**Calculated density and minimum direct gap for crystals of three elements**

For 18 crystals of three elements, the table gives the density and minimum direct gap as calculated with r2SCAN+D3(BJ) in GPAW.

```
crystal          structure  density (g/cm³)  minimum direct gap (eV)
CaMg2Cl6              C2/m             2.35                      5.7
AlBN2                P-4m2             3.41                      3.7
K2BaS2               P-3m1             2.90                      3.3
ZnGa2S4                I-4             3.84                      3.0
Ga3AlN4              P-43m             5.38                      2.9
Cs3AuTe           P6_3/mmc             3.94                      2.3
CsPbCl3   cubic perovskite             4.15                      2.3
Al2TeSe              P-3m1             3.86                      1.9
ZrSn2S6              P-3m1             4.23                      1.9
ZrHfS4               P-3m1             4.90                      1.8
GaAlAs2              P-4m2             4.53                      1.7
WTeS                P6_3mc             8.99                      1.6
CaCd2P2              P-3m1             4.94                      1.4
CdPbTe2                R3m             6.30                      1.0
Ga3SbP2              I-4m2             4.78                      0.9
Ga4Te3Se                Pm             5.32                      0.9
Mo2TeS3               P3m1             5.92                      0.9
HgCdSe2              P-4m2             6.78                      0.2
```

- WTeS has the highest density in the table, 8.99 g/cm³, and CaMg2Cl6 the lowest, 2.35 g/cm³.
- A higher density mostly goes with a smaller minimum direct gap in this table.
- Ga3AlN4 goes against this tendency. Its density is higher than that of GaAlAs2 (5.38 g/cm³ against 4.53 g/cm³), yet its minimum direct gap, 2.9 eV, is larger than the 1.7 eV of GaAlAs2.
- Averaged over the 3 crystals that contain cadmium, the density is 6.01 g/cm³, compared with 4.57 g/cm³ for the rest.